Point defects in crystals that contain aluminium: maximum atomic spin moment, maximum gap near the Fermi level, change in volume per atom and distance to the site's neighbours

Here we report the maximum atomic spin moment, maximum gap near the Fermi level, change in volume per atom and distance to the site's neighbours for 6 point defects in crystals that contain aluminium, all calculated with PBEsol using the unnamed plane-wave code.

```
crystal    crystal structure                                            defect  max. spin moment of an atom (μB)  max. gap near the Fermi level (eV)  change in volume (%)  mean distance to neighbours (Å)
AlHO2                   Pa-3                         F-doped, cell of 32 atoms                             0.118                               3.964                   5.7                             1.50
ZnAlInO4                Imma                        Cd-doped, cell of 28 atoms                             0.133                               1.666                   0.1                             2.19
AlN                 wurtzite  2.78% Pb, +1% biaxial strain in the (0001) plane                             0.166                               2.231                   1.1                             2.24
Al2GaInO6                 Cm                        Hg-doped, cell of 40 atoms                             0.214                               1.875                  -0.7                             2.12
Al4CO4                Cmc2_1                                          6.25% Pb                             0.290                               1.790                   2.4                             2.27
LaAlO3                  R-3c                        Eu-doped, cell of 40 atoms                             6.157                               3.720                  -0.5                             2.66
```

The table's largest distance to the site's neighbours belongs to Eu-doped LaAlO3 (2.66 Å), its smallest to F-doped AlHO2 (1.50 Å). A larger distance to the site's neighbours generally goes with a larger maximum atomic spin moment in this table. The tendency does not hold for Cd-doped ZnAlInO4 and Hg-doped Al2GaInO6. Although Cd-doped ZnAlInO4 has a larger distance to the site's neighbours (2.19 Å, against 2.12 Å for Hg-doped Al2GaInO6), its maximum atomic spin moment of 0.133 μB is smaller than the 0.214 μB of Hg-doped Al2GaInO6.